**Crystals of space group I4_1md: density and mean nearest-neighbour distance**

Here are 17 crystals of space group I4_1md, and for each one we've got the density and mean nearest-neighbour distance, computed with r2SCAN using VASP.

| crystal | density (g/cm³) | mean nearest-neighbour distance (Å) |
|---|---|---|
| CaMgHN | 2.459 | 2.204 |
| Sr2S3 | 3.571 | 2.621 |
| Ba2S3 | 4.154 | 2.715 |
| VSiO4 | 4.518 | 1.778 |
| LaAlSi | 4.680 | 2.714 |
| NbSiO4 | 5.259 | 1.798 |
| LaAlGe | 5.616 | 2.738 |
| RhSbO4 | 7.141 | 1.985 |
| TiMoN | 7.275 | 2.069 |
| HfVO4 | 7.307 | 1.938 |
| TaVO4 | 7.385 | 1.967 |
| YRhAs | 7.424 | 2.624 |
| NbAs | 7.931 | 2.623 |
| LaRhAs | 7.962 | 2.705 |
| IrRuO4 | 9.336 | 1.953 |
| W2Si3Ge | 10.493 | 2.600 |
| WAs | 13.219 | 2.555 |

LaAlGe has the largest mean nearest-neighbour distance here, 2.738 Å. At the other end is VSiO4, with 1.778 Å. There's no obvious trend connecting mean nearest-neighbour distance with density in these data. With mean nearest-neighbour distance at 2.621 Å and 2.623 Å, Sr2S3 and NbAs are practically twins there, but not in density, where they have 3.571 g/cm³ and 7.931 g/cm³.